Listed here are 8 crystals that contain tin together with their maximum atomic spin moment and density of states near the Fermi level. The values come from PBEsol calculations run in VASP 6.6.1.

| crystal | max. spin moment of an atom (μB) | DOS within 0.2 eV of the Fermi level (states/eV per atom) |
|---|---|---|
| Ti2SnPbO6 (Pmm2) | 0.3 | 0.4 |
| FeCu2SnS4 (I-42m) | 3.0 | 0.4 |
| CuSnO2 (Imma) | 0.2 | 0.5 |
| VGeSn (Fdd2) | 0.6 | 0.7 |
| MnCu2Sn (Ama2) | 2.6 | 0.7 |
| Mn3Fe3Sn2 (P4mm) | 2.2 | 0.7 |
| Fe3Ni3Sn2 (P-6m2) | 2.2 | 0.8 |
| Co2Sn (P6_3/mmc) | 0.9 | 1.6 |

No clear trend links the maximum atomic spin moment to the density of states near the Fermi level in the data shown.